The table lists 17 gold-doped crystals. For each one it gives the distance to the site's neighbours, change in volume per atom and substitution energy. All values were calculated with PET-OMat-S in UPET.

<table>
<tr><th>crystal</th><th>crystal structure</th><th>defect</th><th>mean distance to neighbours (Å)</th><th>change in volume (%)</th><th>substitution energy (eV)</th></tr>
<tr><td>Ti</td><td>hcp</td><td>Au-doped, cell of 36 atoms</td><td>2.92</td><td>0.0</td><td>−0.807</td></tr>
<tr><td>InAg</td><td>WC type</td><td>Au-doped, cell of 36 atoms</td><td>3.15</td><td>0.0</td><td>−0.326</td></tr>
<tr><td>LiAl</td><td>I4_1/amd</td><td>Au-doped, −0.75% biaxial strain in the (001) plane, cell of 32 atoms</td><td>2.73</td><td>1.0</td><td>−0.320</td></tr>
<tr><td>Ag</td><td>fcc</td><td>Au-doped, cell of 27 atoms</td><td>2.94</td><td>0.0</td><td>−0.228</td></tr>
<tr><td>NiPd5</td><td>P-3m1</td><td>Au-doped, cell of 24 atoms</td><td>2.80</td><td>0.8</td><td>−0.159</td></tr>
<tr><td>Cu</td><td>hcp</td><td>Au-doped, cell of 36 atoms</td><td>2.62</td><td>1.7</td><td>−0.015</td></tr>
<tr><td>InPd3</td><td>I4/mmm</td><td>Au-doped, cell of 32 atoms</td><td>2.88</td><td>0.5</td><td>0.075</td></tr>
<tr><td>RuMo</td><td>WC type</td><td>Au-doped, cell of 36 atoms</td><td>2.80</td><td>0.6</td><td>0.297</td></tr>
<tr><td>SrPd2Ge2</td><td>I4/mmm</td><td>Au-doped, cell of 25 atoms</td><td>2.63</td><td>0.7</td><td>0.551</td></tr>
<tr><td>VInCd2As4</td><td>I-4</td><td>Au-doped, cell of 32 atoms</td><td>2.58</td><td>−1.0</td><td>0.729</td></tr>
<tr><td>CdAs2</td><td>I4_122</td><td>Au-doped, cell of 24 atoms</td><td>2.70</td><td>0.1</td><td>0.906</td></tr>
<tr><td>PdSi</td><td>Pnma</td><td>Au-doped, cell of 32 atoms</td><td>2.74</td><td>1.0</td><td>1.398</td></tr>
<tr><td>Pt2SiGe</td><td>Pm</td><td>Au-doped, cell of 32 atoms</td><td>2.77</td><td>0.9</td><td>1.442</td></tr>
<tr><td>SnPb2S3</td><td>P-3m1</td><td>Au-doped, cell of 24 atoms</td><td>2.88</td><td>0.1</td><td>1.653</td></tr>
<tr><td>Bi2SeO2</td><td>I4/mmm</td><td>Au-doped, cell of 25 atoms</td><td>2.57</td><td>7.0</td><td>2.185</td></tr>
<tr><td>RuB2</td><td>Pmmn</td><td>Au-doped, cell of 24 atoms</td><td>2.31</td><td>2.8</td><td>3.984</td></tr>
<tr><td>Mg2ZnO3</td><td>P-3m1</td><td>Au-doped, cell of 24 atoms</td><td>2.33</td><td>4.5</td><td>4.516</td></tr>
</table>

The change in volume per atom is largest for Au-doped Bi2SeO2 (7.0 %) and smallest for Au-doped VInCd2As4 (−1.0 %). As a rule, a larger change in volume per atom comes with a smaller distance to the site's neighbours. There may be exceptions. Compare Au-doped NiPd5 (change in volume per atom 0.8 %, distance to the site's neighbours 2.80 Å) with Au-doped VInCd2As4 (change in volume per atom −1.0 %, distance to the site's neighbours 2.58 Å). Au-doped NiPd5 has the larger change in volume per atom, yet the larger distance to the site's neighbours.

The defects are neutral. Their energies are for atoms exchanged with the pure elements.